# Computed Fermi velocity and density of states near the Fermi level of crystals that contain boron

The table below gives the Fermi velocity and density of states near the Fermi level of 11 crystals that contain boron, all calculated with LDA in SIESTA 5.4.2. Before these calculations, the structures were relaxed with PBEsol, a different method.

| crystal | structure | mean Fermi velocity (×10⁵ m/s) | DOS within 0.2 eV of the Fermi level (states/eV per atom) |
|---|---|---|---|
| FeNiB2 | Amm2 | 2.79 | 0.49 |
| ScB2 | P6/mmm | 6.03 | 0.31 |
| CrB2 | P6/mmm | 2.69 | 0.87 |
| FeB2 | P6/mmm | 3.27 | 0.68 |
| FePtB2 | Amm2 | 2.87 | 0.52 |
| NiB | Cmcm | 4.52 | 0.29 |
| VB2 | P6/mmm | 5.02 | 0.39 |
| TaB2 | P6/mmm | 8.89 | 0.33 |
| TaNbB2 | Amm2 | 6.12 | 0.22 |
| NbB2 | P6/mmm | 8.34 | 0.33 |
| FePdB2 | Amm2 | 3.33 | 0.45 |

On the whole, the Fermi velocity is lower where the density of states near the Fermi level is higher. Compare TaB2 with NiB: density of states near the Fermi level 0.33 states/eV per atom against 0.29 states/eV per atom, Fermi velocity 8.89 ×10⁵ m/s against 4.52 ×10⁵ m/s. The density of states near the Fermi level of TaB2 is higher, and still its Fermi velocity is higher. The density of states near the Fermi level is highest for CrB2 (0.87 states/eV per atom) and lowest for TaNbB2 (0.22 states/eV per atom).